# Titanium-doped crystals, calculated density of states near the Fermi level and substitution energy

The table lists density of states near the Fermi level and substitution energy for 8 titanium-doped crystals, calculated with PBEsol in the unnamed plane-wave code.

```
crystal  crystal structure                                                               defect  DOS within 0.4 eV of the Fermi level (states/eV per atom)  substitution energy (eV)
Zr3HfC4               Cmmm  Ti-doped, −2.4% biaxial strain in the (110) plane, cell of 32 atoms                                                       0.15                       0.5
ZrNb3C4               R-3m                                           Ti-doped, cell of 32 atoms                                                       0.34                       0.2
AlRu             CsCl type                                           Ti-doped, cell of 32 atoms                                                       0.67                       0.0
ZrHfSn               P-62m                                           Ti-doped, cell of 27 atoms                                                       0.63                      -0.1
V3Ni                 Pm-3n                                           Ti-doped, cell of 32 atoms                                                       1.29                      -0.1
TaWSi4                Cmmm                                           Ti-doped, cell of 36 atoms                                                       0.26                      -0.2
Ta2Si               I4/mcm                                           Ti-doped, cell of 24 atoms                                                       0.60                      -0.3
Cu3SbS4              I-42m                                           Ti-doped, cell of 32 atoms                                                       0.40                      -3.1
```

Density of states near the Fermi level ranges from 0.15 states/eV per atom for Ti-doped Zr3HfC4 to 1.29 states/eV per atom for Ti-doped V3Ni. Substitution energy and density of states near the Fermi level are not clearly related in these data.